For 10 films that contain aluminium I computed the electron affinity, band gap and ionisation energy with PBE+D4 in VASP 6.6.1. The table gives the results. Before these calculations, the structures were relaxed with PBE.

| crystal | crystal structure | film | electron affinity (eV) | band gap (eV) | ionisation energy (eV) |
|---|---|---|---|---|---|
| KAlHF3(100) | – | 7 Å, H at the surface | 1.62 | 5.581 | 7.20 |
| KAlF4(100) | – | 7 Å, F at the surface | 2.69 | 6.371 | 9.06 |
| AlBN2(010) | – | 10 Å, Al at the surface | 3.11 | 2.118 | 5.23 |
| AlAgTe2(11-20) | R-3m | 8.2 Å | 3.40 | 2.136 | 5.54 |
| LiAlS2(11-20) | R3m | 7.6 Å | 3.49 | 2.608 | 6.10 |
| Al2CuAgO4(11-20) | P-6m2 | 7.3 Å | 3.62 | 1.016 | 4.64 |
| Al2Ga2InSb5(11-20) | R3m | 8.9 Å | 3.94 | 0.750 | 4.69 |
| AlAs(110) | zinc blende | 8.1 Å | 4.20 | 1.161 | 5.36 |
| AlGaIn2N4(010) | Cm | 8.4 Å | 4.55 | 0.792 | 5.34 |
| Al5As3P2(11-20) | R3m | 6.0 Å | 5.06 | 0.357 | 5.42 |

At the top of the range in electron affinity is Al5As3P2(11-20) with 5.06 eV, at the bottom KAlHF3(100) with 1.62 eV. As a tendency, the crystals whose electron affinity is larger have a smaller band gap. An exception to this tendency: LiAlS2(11-20) has an electron affinity of 3.49 eV, above the 3.11 eV of AlBN2(010), but its band gap (2.608 eV) is larger than that of AlBN2(010) (2.118 eV).